## In-plane Young's modulus, band gap and mean nearest-neighbour distance for a set of single layers

Here 10 single layers are compared by their in-plane Young's modulus, band gap and mean nearest-neighbour distance, each value calculated with r2SCAN as implemented in the unnamed code.

| crystal | in-plane Young's modulus (N/m) | band gap (eV) | mean nearest-neighbour distance (Å) |
|---|---|---|---|
| PbSnS2 | 49.85 | 1.831 | 2.5926 |
| PbCl2 | 16.31 | 3.481 | 2.9200 |
| CdBr2 | 26.35 | 3.971 | 2.7936 |
| MnPS3 | 63.55 | 0.930 | 2.1502 |
| In6TeSe3S2 | 53.06 | 1.955 | 2.6199 |
| NbWTe4 | 70.63 | 0.000 | 2.7445 |
| HfTiSe4 | 70.42 | 0.231 | 2.5938 |
| InBiTe3 | 56.96 | 0.000 | 2.9929 |
| Bi2Se3 | 26.96 | 1.463 | 2.7709 |
| Ga2TeSe | 68.46 | 1.731 | 2.5040 |

As a rule, though not without exceptions, a larger band gap goes with a lower in-plane Young's modulus in this table. In6TeSe3S2 runs against this trend. Its band gap is larger than that of Bi2Se3 (1.955 eV against 1.463 eV), yet its in-plane Young's modulus is higher (53.06 N/m against 26.96 N/m).